Results for crystals of space group Cmmm that contain aluminium: Young's modulus, density and volume per atom

We computed Young's modulus, density and volume per atom with r2SCAN in the unnamed code for 6 crystals of space group Cmmm that contain aluminium, and the table gives the results.

```
crystal,Young's modulus (GPa),density (g/cm³),volume per atom (Å³)
V2ZnAl5,246,4.359,14.4
Sc4AlInN6,367,5.029,11.2
NbAl6W,250,5.959,15.3
TaAl6W,255,7.171,15.2
Al6Co2RhRu3,313,7.494,12.7
Al6CoRh2Ru3,313,7.796,13.0
```

For most of these crystals, a higher Young's modulus goes along with a smaller volume per atom. The tendency does not hold for NbAl6W and V2ZnAl5. The Young's modulus is 250 GPa for NbAl6W and 246 GPa for V2ZnAl5, while the volume per atom is 15.3 Å³ and 14.4 Å³ respectively, so the volume per atom of NbAl6W is larger. Looking at the Young's modulus, Sc4AlInN6 sits at the top with 367 GPa, while V2ZnAl5 is at the bottom with 246 GPa.